Results for crystals of space group P3m1 that contain tin: density, lattice parameter a and formation energy

For 9 crystals of space group P3m1 that contain tin, we calculated density, lattice parameter a and formation energy with r2SCAN+D3(BJ) as implemented in VASP 6.6.1, and the results are collected below. The mean atomic mass simply comes from the formula and is not an output of the calculations.

```
crystal     density (g/cm³)   a (Å)  mean atomic mass (u)  formation energy (eV/atom)
SnPBr                  4.73  3.8755                    77                      -0.281
Sn5Se3S7               4.89  3.7043                    70                      -0.544
HfSnS4                 5.18  3.6390                    71                      -1.236
SnAsBr                 5.31  3.9897                    91                      -0.317
Ge11Sn                 5.38  4.0541                    76                       0.027
SnSbBr                 5.49  4.2962                   107                      -0.208
Sn5TeSe8S              5.78  3.8323                    92                      -0.408
SnBiBr                 6.66  4.4733                   136                      -0.182
W2Sn2Te3S5             6.98  3.3725                    96                      -0.306
```

For the lattice parameter a, the extremes are SnBiBr (4.4733 Å) and W2Sn2Te3S5 (3.3725 Å). The formation energy and the lattice parameter a tend to go up together: where the formation energy is higher, the lattice parameter a is mostly larger as well. The tendency does not hold for W2Sn2Te3S5 and Sn5Se3S7. The formation energy is -0.306 eV/atom for W2Sn2Te3S5 and -0.544 eV/atom for Sn5Se3S7, while the lattice parameter a is 3.3725 Å and 3.7043 Å respectively, so the lattice parameter a of W2Sn2Te3S5 is smaller.